# Table of crystals that contain scandium with density of states near the Fermi level, volume per atom and Fermi velocity

Below are 8 crystals that contain scandium. Their density of states near the Fermi level, volume per atom and Fermi velocity were calculated with PBEsol. The program was VASP 6.6.1.

| crystal | structure | DOS within 0.2 eV of the Fermi level (states/eV per atom) | volume per atom (Å³) | mean Fermi velocity (×10⁵ m/s) |
|---|---|---|---|---|
| ScVMo2 | P2/m | 1.0 | 15.7 | 3.8 |
| ScNbGa2 | Pmm2 | 0.7 | 17.7 | 3.0 |
| Sc2ZnIr | Heusler | 0.6 | 17.0 | 5.2 |
| ScNbGa2 | Pmmm | 0.6 | 16.8 | 4.2 |
| Sc2ZnPb | P4/mmm | 0.6 | 20.6 | 3.2 |
| ScAl2 | P6/mmm | 0.4 | 18.0 | 5.4 |
| CuScO2 | P4/mmm | 0.3 | 10.3 | 5.4 |
| ScIr3 | Cu3Au type | 1.0 | 14.8 | 4.0 |

Compare the Fermi velocity with the density of states near the Fermi level. Where the Fermi velocity is higher, the density of states near the Fermi level tends to be lower. Compare ScIr3 with Sc2ZnPb. ScIr3 has a Fermi velocity of 4.0 ×10⁵ m/s, Sc2ZnPb one of 3.2 ×10⁵ m/s. Still, ScIr3 has a higher density of states near the Fermi level, with 1.0 states/eV per atom against 0.6 states/eV per atom.